For 16 films with (0001) faces, mean nearest-neighbour distance and work function were calculated with PBE using GPAW 26.7.0. The results are given below.

| crystal | crystal structure | film | mean nearest-neighbour distance (Å) | work function (eV) |
|---|---|---|---|---|
| Ge4Cl(0001) | – | 13 Å, H-capped, Cl at the surface | 2.37 | 5.9 |
| Ge4Br(0001) | – | 13 Å, H-capped, Br at the surface | 2.43 | 5.5 |
| Pd2Rh(0001) | CdI2 type | 6.7 Å | 2.73 | 5.1 |
| Co2Ru(0001) | CdI2 type | 6.2 Å | 2.54 | 5.0 |
| ZnPd3(0001) | P6_3/mmc | 6.8 Å | 2.73 | 4.9 |
| Te(0001) | P3_121 | 15.9 Å | 2.85 | 4.6 |
| Ga3Ni2(0001) | P-3m1 | 4.9 Å | 2.50 | 4.6 |
| Ag(0001) | hcp | 12.0 Å | 2.93 | 4.5 |
| TaGe2(0001) | P6_222 | 11.4 Å | 2.62 | 4.3 |
| NbSi2(0001) | P6_422 | 6.6 Å | 2.59 | 4.1 |
| Zr(0001) | hcp | 5.2 Å | 2.96 | 4.1 |
| W3Mo(0001) | R-3m | 3.7 Å | 2.48 | 4.0 |
| Hf3Sb(0001) | P6_3/mmc | 7.7 Å | 3.06 | 4.0 |
| Mg3Cd(0001) | – | 10 Å, Cd at the surface | 3.14 | 3.9 |
| Cd(0001) | hcp | 13.2 Å | 3.02 | 3.8 |
| InAg2(0001) | – | 14 Å, In at the surface | 2.93 | 3.8 |

On the whole, work function decreases as mean nearest-neighbour distance increases. Entries with a larger mean nearest-neighbour distance mostly show a smaller work function. Compare Te(0001) (mean nearest-neighbour distance 2.85 Å, work function 4.6 eV) with W3Mo(0001) (mean nearest-neighbour distance 2.48 Å, work function 4.0 eV). Here the crystal with the larger mean nearest-neighbour distance has the larger work function. Another exception occurs for Pd2Rh(0001) relative to Ga3Ni2(0001). Mean nearest-neighbour distance: 2.73 Å for Pd2Rh(0001), 2.50 Å for Ga3Ni2(0001), so the mean nearest-neighbour distance of Pd2Rh(0001) is larger. Work function: 5.1 eV for Pd2Rh(0001), 4.6 eV for Ga3Ni2(0001), so the work function of Pd2Rh(0001) is larger.